Each of the 11 crystals of space group P-6m2 that contain sulfur in the table has its maximum zone-centre phonon frequency without LO shift and lattice parameter a from a calculation with r2SCAN+rVV10, run in VASP 6.6.1.

| crystal | max. phonon at Γ, no LO shift (cm⁻¹) | a (Å) |
|---|---|---|
| In2SeS | 281.16 | 3.95 |
| InS | 297.02 | 3.87 |
| Ga2TeS | 318.57 | 3.84 |
| GaInS2 | 340.66 | 3.72 |
| Ga2SeS | 352.21 | 3.67 |
| TaSnS4 | 391.82 | 3.45 |
| WSnS4 | 411.39 | 3.37 |
| MoSnS4 | 432.76 | 3.38 |
| MoSeS | 459.54 | 3.24 |
| WMoS4 | 471.43 | 3.17 |
| Al2SeS | 484.93 | 3.65 |

- The lattice parameter a and the maximum zone-centre phonon frequency without LO shift tend to move in opposite directions: a larger lattice parameter a usually comes with a lower maximum zone-centre phonon frequency without LO shift.
- The tendency does not hold for Al2SeS and WSnS4. The lattice parameter a of Al2SeS is larger (3.65 Å against 3.37 Å), but its maximum zone-centre phonon frequency without LO shift is higher (484.93 cm⁻¹ against 411.39 cm⁻¹).
- The series Al2SeS 484.93 cm⁻¹, Ga2SeS 352.21 cm⁻¹, In2SeS 281.16 cm⁻¹ replaces one element by the next one down its group. The maximum zone-centre phonon frequency without LO shift decreases at every step.
- For Ga2SeS and Al2SeS, the lattice parameters a almost match at 3.67 Å and 3.65 Å, yet the maximum zone-centre phonon frequencies without LO shift are clearly apart, 352.21 cm⁻¹ against 484.93 cm⁻¹.
- Al2SeS has the highest maximum zone-centre phonon frequency without LO shift in the table, 484.93 cm⁻¹, and In2SeS has the lowest, at 281.16 cm⁻¹.